## Results for crystals of four elements: densities of states near the Fermi level

In this table you will find 13 crystals of four elements. I computed their densities of states near the Fermi level with r2SCAN+D3(BJ), running GPAW. The mean atomic mass is taken from the formula, so it is not a calculated result like the rest of the table.

```
crystal,DOS within 0.2 eV of the Fermi level (states/eV per atom),mean atomic mass (u)
TiWTe2Se2 (P3m1),0.211,107
NbWTeSe3 (P3m1),0.522,107
TaPt2Se4S2 (P3m1),0.262,106
Ta2ReSe4S2 (P3m1),0.688,103
HfSnTe2S2 (P2/m),0.152,103
NbRhTe2Se2 (Pm),0.137,101
ZrNbTe2S2 (P2/m),0.515,84
Nb2TeSe2S (P3m1),0.969,84
ScIn2AsP2 (P-6m2),0.079,69
NbSn2SeS5 (P3m1),0.274,63
Sr2CuBr2O2 (I4/mmm),0.120,62
Cu2GeSnO6 (Pmm2),0.447,41
AlB3P2N2 (Cm),0.161,19
```

I find the highest density of states near the Fermi level for Nb2TeSe2S, at 0.969 states/eV per atom, and the lowest for ScIn2AsP2, at 0.079 states/eV per atom. Knowing the density of states near the Fermi level of a crystal in this table tells us little about its mean atomic mass.